Please find below the lattice parameter a and Fermi velocity of 6 crystals with the hcp structure, which I calculated with PBE+D3(BJ) in VASP.

| crystal | a (Å) | mean Fermi velocity (×10⁵ m/s) |
|---|---|---|
| Al | 2.796 | 14.77 |
| Li | 2.953 | 7.56 |
| Cd | 3.041 | 11.65 |
| Mg | 3.149 | 9.18 |
| Sn | 3.382 | 12.62 |
| Bi | 3.435 | 11.53 |

At 3.435 Å, the lattice parameter a of Bi is the largest in the table. That of Al, at 2.796 Å, is the smallest. There is no evident connection between the Fermi velocity and the lattice parameter a among these crystals.